The table lists the mean nearest-neighbour distance and net spin moment per atom of 20 crystals that contain vanadium, which we calculate with PBEsol in the unnamed plane-wave code.

| crystal | structure | mean nearest-neighbour distance (Å) | net moment per atom (μB) |
|---|---|---|---|
| V2NiO6 | P-1 | 1.7266 | 0.22 |
| LiV2O5 | Pmmn | 1.7698 | 0.12 |
| NaV2O5 | Pmmn | 1.8143 | 0.12 |
| TiV3O8 | P2/m | 1.9004 | 0.25 |
| TiV3O8 | C2/m | 1.9028 | 0.25 |
| TaVO4 | Cmc2_1 | 1.9277 | 0.00 |
| NbV3O8 | Cmmm | 1.9306 | 0.33 |
| VCrO3 | R3c | 1.9368 | 0.20 |
| VBe3O4 | Pm-3m | 1.9380 | 0.00 |
| Zr2NbVO8 | I-4 | 1.9401 | 0.17 |
| TiVO3 | R3c | 1.9692 | 0.27 |
| HfVO4 | P2_1 | 1.9732 | 0.17 |
| NbVO4 | P2_1/c | 1.9741 | 0.33 |
| HfVS4 | P2_1/c | 2.3513 | 0.17 |
| VCo6Ge6 | P6/mmm | 2.4033 | 0.09 |
| V2CrRh5 | Imm2 | 2.5917 | 0.04 |
| Cs4V2S5 | Cm | 2.6264 | 0.36 |
| Ca3VSe4 | Pm-3m | 2.8555 | 0.00 |
| LuVIn | Fmm2 | 2.8908 | 0.00 |
| Ba2VMnSb4 | I-4m2 | 2.9699 | 0.54 |

The mean nearest-neighbour distance does not follow the net spin moment per atom in any clear way in this set.